This table holds calculated densities of states near the Fermi level for 14 crystals that contain copper. The method was LDA (VWN), run in FLEUR MaX-R8.1. The structures used here come from an earlier relaxation with r2SCAN. Unlike the other columns, the mean atomic mass is fixed by the formula. It was not calculated.

| crystal | structure | DOS within 0.2 eV of the Fermi level (states/eV per atom) | mean atomic mass (u) |
|---|---|---|---|
| Ti3Co2Cu | P4/mmm | 1.22 | 54.2 |
| TiNbCu4 | Amm2 | 0.66 | 65.8 |
| Ti3Ta2Cu5 | P3m1 | 1.00 | 82.3 |
| CuAgAu2Sn2 | Immm | 0.34 | 133.8 |
| Rb2InCuF6 | Fm-3m | 0.45 | 46.3 |
| InCu7 | Fm-3m | 0.24 | 70.0 |
| MgZnCu6 | P4/mmm | 0.29 | 58.9 |
| Cu3Ag | Cu3Au type | 0.31 | 74.6 |
| CuPt7 | Fm-3m | 1.21 | 178.6 |
| TiCuO2 | R3m | 0.50 | 35.9 |
| Ti3Nb2Cu5 | P3m1 | 1.00 | 64.7 |
| Cu2AgGe | Heusler | 0.24 | 76.9 |
| InCdCuO3 | P3m1 | 0.36 | 56.5 |
| ZrCuGe2 | P4/nmm | 0.41 | 75.0 |

The table shows no clear relation between the density of states near the Fermi level and the mean atomic mass.